Films that contain cobalt, mean nearest-neighbour distance and surface energy

The following 12 films that contain cobalt are listed with their mean nearest-neighbour distance and surface energy, as calculated in LAMMPS 22 Jul 2025 with EAM.

| crystal | crystal structure | film | mean nearest-neighbour distance (Å) | surface energy (J/m²) |
|---|---|---|---|---|
| TaCo2Ag(110) | Heusler | 8.5 Å | 2.574 | 1.6 |
| CoNiPt2(110) | Pmmm | 8.7 Å | 2.557 | 2.4 |
| Co3Ag(111) | Cu3Au type | 6.4 Å | 2.548 | 1.5 |
| Al2CoNi2(010) | Imm2 | 3.5 Å | 2.518 | 2.5 |
| TaCo3(0001) | R-3m | 4.2 Å | 2.509 | 2.0 |
| FeCoPt(11-20) | P3m1 | 6.6 Å | 2.501 | 2.5 |
| CoCuAg(11-20) | P3m1 | 5.3 Å | 2.498 | 1.4 |
| Co3NiCu(010) | Imm2 | 7.1 Å | 2.487 | 1.9 |
| Fe3CoNiPd(010) | Cm | 5.4 Å | 2.482 | 1.7 |
| FeCoNiPt(110) | P4mm | 3.7 Å | 2.481 | 2.4 |
| TaCo2Cu(11-20) | P3m1 | 5.3 Å | 2.464 | 1.8 |
| Fe2Co5(100) | C2/m | 7.9 Å | 2.456 | 2.2 |

The data show no clear dependence of mean nearest-neighbour distance on surface energy. The mean surface energy is 1.5 J/m² among the 3 crystals that contain silver and 2.2 J/m² among the others.